# Calculated density of states near the Fermi level and work function, films with (001) faces

The table lists density of states near the Fermi level and work function for 9 films with (001) faces. We compute all values with PBEsol in GPAW.

\begin{tabular}{lrrrr}
\hline
crystal & crystal structure & film & DOS within 0.2 eV of the Fermi level (states/eV per atom) & work function (eV) \\
\hline
IrWO4(001) & P2\_1/c & 5.2 Å & 0.569 & 5.961 \\
Ni(001) & fcc & 10.4 Å & 1.638 & 5.071 \\
Ag2Au5Pd3(001) & – & 12 Å, Ag at the surface & 0.396 & 5.000 \\
Nb3Au2(001) & I4/mmm & 22.7 Å & 0.773 & 4.873 \\
Al7Pt2Rh2(001) & – & 9 Å, Pt at the surface & 0.458 & 4.699 \\
Fe2MoB4(001) & Immm & 18.8 Å & 0.511 & 4.679 \\
AlAu(001) & Pnma & 9.4 Å & 0.327 & 4.343 \\
W2Ge3O10(001) & – & 7 Å, W at the surface & 0.288 & 3.662 \\
Hf2TaC3(001) & I4/mmm & 13.6 Å & 0.184 & 3.425 \\
\hline
\end{tabular}

The density of states near the Fermi level is highest for Ni(001) (1.638 states/eV per atom) and lowest for Hf2TaC3(001) (0.184 states/eV per atom). The work function and the density of states near the Fermi level tend to rise together here: a larger work function usually comes with a higher density of states near the Fermi level. Not every pair follows the pattern. For Ag2Au5Pd3(001) and Fe2MoB4(001), the work functions are 5.000 eV and 4.679 eV, so Ag2Au5Pd3(001) has the larger work function, yet the densities of states near the Fermi level are 0.396 states/eV per atom and 0.511 states/eV per atom, and the density of states near the Fermi level of Ag2Au5Pd3(001) is the lower one. Ni(001) matches Ag2Au5Pd3(001) closely in work function (5.071 eV against 5.000 eV) but not in density of states near the Fermi level, where it has 1.638 states/eV per atom against 0.396 states/eV per atom.